The mean nearest-neighbour distance and surface energy of 10 films that contain arsenic were calculated with SevenNet-l3i5, using SevenNet, and are collected in the table.

| crystal | crystal structure | film | mean nearest-neighbour distance (Å) | surface energy (J/m²) |
|---|---|---|---|---|
| CoAs2O6(10-11) | P-31m | 6.1 Å | 1.824 | 0.70 |
| AlGaAsN(11-20) | P3m1 | 3.6 Å | 1.971 | 0.11 |
| BeGeAs2(11-20) | R3m | 5.7 Å | 2.273 | 0.56 |
| Al3AsP2(11-20) | P3m1 | 3.9 Å | 2.342 | 0.68 |
| CoNiAs2(11-20) | P-3m1 | 7.2 Å | 2.342 | 0.98 |
| GaAs(10-10) | wurtzite | 10.4 Å | 2.443 | 0.47 |
| CdGeAs2(110) | I-42d | 12.6 Å | 2.506 | 0.44 |
| MoAs(100) | Pnma | 12.1 Å | 2.521 | 1.82 |
| AlIn2SbAs2(100) | Imm2 | 8.7 Å | 2.618 | 0.42 |
| Mg2Sn2As3(11-20) | R3m | 10.1 Å | 2.657 | 0.30 |

The mean nearest-neighbour distance ranges from 1.824 Å for CoAs2O6(10-11) to 2.657 Å for Mg2Sn2As3(11-20). Sorting the crystals by mean nearest-neighbour distance does not produce any clear ordering in surface energy. For CdGeAs2(110) and MoAs(100), the mean nearest-neighbour distance is almost the same (2.506 Å versus 2.521 Å), whereas the surface energy differs distinctly (0.44 J/m² versus 1.82 J/m²).